Crystals of space group P-6m2: net spin moment per atom and formation energy

For 12 crystals of space group P-6m2, net spin moment per atom and formation energy were calculated with PBEsol using VASP. The results are given below.

```
crystal      net moment per atom (μB)  formation energy (eV/atom)
Gd2GaAu2As                       2.37                     -0.8577
FeCo2Ni                          1.53                      0.0443
Mn2BiAs                          1.48                      0.0765
Co6NiAg                          1.35                      0.1807
MgMn6Ge5Sn                       0.91                     -0.1641
Mn2CoCuGe2                       0.90                     -0.1068
V3Te2Se                          0.88                     -0.0950
V3Mn3SnPb                        0.33                      0.1217
Ni6AuHg                          0.30                      0.1190
Co5Ni2SiGe3                      0.20                     -0.2821
LaNi4Au                          0.15                     -0.2916
TiPd6Si3Ge3                      0.06                     -0.3778
```

No clear relation between formation energy and net spin moment per atom is seen in this table. Averaged over the 3 entries that contain gold, the formation energy is -0.3434 eV/atom, compared with -0.0670 eV/atom for the rest. The highest formation energy in the table belongs to Co6NiAg (0.1807 eV/atom), the lowest to Gd2GaAu2As (-0.8577 eV/atom). Limitation: calculations like these say nothing about whether every crystal listed can be made. Several exist only on paper.